Here we give calculated density and mean nearest-neighbour distance for 19 crystals that contain arsenic. All values come from PBEsol runs in VASP 6.6.1.

| crystal | structure | density (g/cm³) | mean nearest-neighbour distance (Å) |
|---|---|---|---|
| Ca6As2Br3Cl3 | P-4m2 | 3.17 | 2.851 |
| Y3InAs2Br6 | Fmmm | 4.67 | 2.720 |
| Mg3SbAs | C2/m | 3.81 | 2.717 |
| SbAs | P2_1/m | 6.26 | 2.660 |
| LaRu2As2 | I4/mmm | 8.92 | 2.591 |
| In8SbAs2P5 | R3m | 5.13 | 2.574 |
| La2AsO2 | I4/mmm | 6.16 | 2.564 |
| Al2InSbAs2 | Imm2 | 4.61 | 2.525 |
| Cu4SbAs | P4mm | 8.42 | 2.506 |
| LiFeAs | P4/nmm | 5.42 | 2.431 |
| Al4SbAsP2 | Cm | 3.30 | 2.418 |
| Ga2AsP | Cmm2 | 4.78 | 2.383 |
| AlGa6As3P4 | R3m | 4.44 | 2.380 |
| Ga6AsP5 | C222 | 4.38 | 2.362 |
| InBSbAs | Pm | 5.92 | 2.320 |
| In2AsN | Pmc2_1 | 6.28 | 2.292 |
| Al3AsPN | Cm | 3.22 | 2.112 |
| Al2GaAsN2 | P3m1 | 4.56 | 2.010 |
| B5Sb2AsN2 | C2 | 5.80 | 1.785 |

Here the mean nearest-neighbour distance does not follow the density in any obvious way. In this set, the density is highest for LaRu2As2 (8.92 g/cm³) and lowest for Ca6As2Br3Cl3 (3.17 g/cm³).